For 6 films that contain phosphorus, the electron affinity and minimum direct gap were calculated with PBEsol+D3 in SIESTA and collected in the table below. The crystal structures had been relaxed with PBE before these calculations.

| crystal | crystal structure | film | electron affinity (eV) | minimum direct gap (eV) |
|---|---|---|---|---|
| AlIn2P3(11-20) | P3m1 | 6.2 Å | 4.7 | 0.73 |
| AlIn2As2P(11-20) | P3m1 | 6.3 Å | 4.6 | 0.72 |
| InP(110) | zinc blende | 16.9 Å | 4.2 | 0.93 |
| AlInAsP(11-20) | R3m | 8.2 Å | 3.9 | 1.54 |
| Ga2InP3(110) | Cmc2_1 | 7.8 Å | 3.7 | 1.96 |
| AlGa2AsP2(11-20) | P3m1 | 4.0 Å | 3.6 | 1.99 |

In most pairs of crystals, the one with the larger minimum direct gap had the smaller electron affinity. Not every pair followed it. AlIn2P3(11-20) had a larger minimum direct gap than AlIn2As2P(11-20) (0.73 eV against 0.72 eV), but an electron affinity of 4.7 eV, which was larger than the 4.6 eV of AlIn2As2P(11-20).